Table of density of states near the Fermi level and work function for films that contain germanium

For 16 films that contain germanium, the density of states near the Fermi level and work function were calculated with WC. The program used was SIESTA. The table below shows the results. The structures used here are not relaxed with the same method. They were relaxed earlier with PBE.

```
crystal             crystal structure                     film  DOS within 0.2 eV of the Fermi level (states/eV per atom)  work function (eV)
CoNiSiGe(100)                    P2_1                   13.7 Å                                                       0.55                 4.5
Ti3TlAg2Ge3(10-10)                  –  12 Å, Tl at the surface                                                       0.89                 3.4
Si2GeC(11-20)                     R3m                    5.2 Å                                                       0.32                 4.8
TiAgGe(10-10)                       –  12 Å, Ag at the surface                                                       0.79                 3.6
MnGeSn(100)                    P4/nmm                    8.6 Å                                                       0.68                 4.4
PdPtGe2(010)                   Pmc2_1                   18.8 Å                                                       0.45                 4.7
NiPdGe(001)                    P4/nmm                    6.3 Å                                                       0.14                 4.4
Ni2Ge3(10-10)                   P-3m1                    7.0 Å                                                       0.57                 4.4
Ti3CoPd2Ge3(010)                 Amm2                   11.5 Å                                                       0.74                 3.7
Pt2SiGe(100)                   Pmn2_1                    7.3 Å                                                       0.43                 4.8
Si2Ge2SnC(100)                   Imm2                    5.8 Å                                                       0.30                 4.7
GeSnC2(11-20)                     R3m                    3.4 Å                                                       0.39                 4.1
TiVSi3Ge(100)                      C2                    8.3 Å                                                       0.65                 4.2
Ti3ZnAg2Ge3(10-10)                  –  12 Å, Zn at the surface                                                       0.68                 3.8
GeAs(100)                        I4mm                   13.1 Å                                                       0.45                 4.8
Ni2SiGe(010)                   P2_1/m                    3.4 Å                                                       0.65                 4.5
```

In general, the work function is smaller where the density of states near the Fermi level is higher, although there are exceptions. GeAs(100) and NiPdGe(001) do not follow this tendency. GeAs(100) has the higher density of states near the Fermi level (0.45 states/eV per atom against 0.14 states/eV per atom), but its work function is larger (4.8 eV against 4.4 eV). The mean density of states near the Fermi level is 0.75 states/eV per atom for the 5 crystals that contain titanium and 0.45 states/eV per atom for the crystals that do not. The density of states near the Fermi level is highest for Ti3TlAg2Ge3(10-10), at 0.89 states/eV per atom, and lowest for NiPdGe(001), at 0.14 states/eV per atom.